We calculated the effective hole mass, density and effective electron mass of 6 crystals of four elements. The method was MS0, and the program was VASP 6.6.1. The results fill the table below.

| crystal | hole mass (mₑ) | density (g/cm³) | electron mass (mₑ) |
|---|---|---|---|
| Sc2AgAsSe2 (I-4m2) | 0.930 | 4.2 | 1.1 |
| AlB2SbP2 (P3m1) | 0.306 | 3.8 | 0.4 |
| B3SbAsP (Imm2) | 0.261 | 5.0 | 0.4 |
| GaB2SbP2 (P3m1) | 0.258 | 4.6 | 0.3 |
| Al2AgAsSe2 (I-4m2) | 0.421 | 4.5 | 0.2 |
| Ga3SbAsP (Imm2) | 0.107 | 5.1 | 0.1 |

There is a clear trend. A larger effective hole mass tends to come with a lower density. A few crystals may break it. The tendency does not hold for Sc2AgAsSe2 and AlB2SbP2. With 0.930 mₑ against 0.306 mₑ, Sc2AgAsSe2 has the larger effective hole mass, but with 4.2 g/cm³ against 3.8 g/cm³, its density is higher. The density ranges from 3.8 g/cm³ for AlB2SbP2 up to 5.1 g/cm³ for Ga3SbAsP.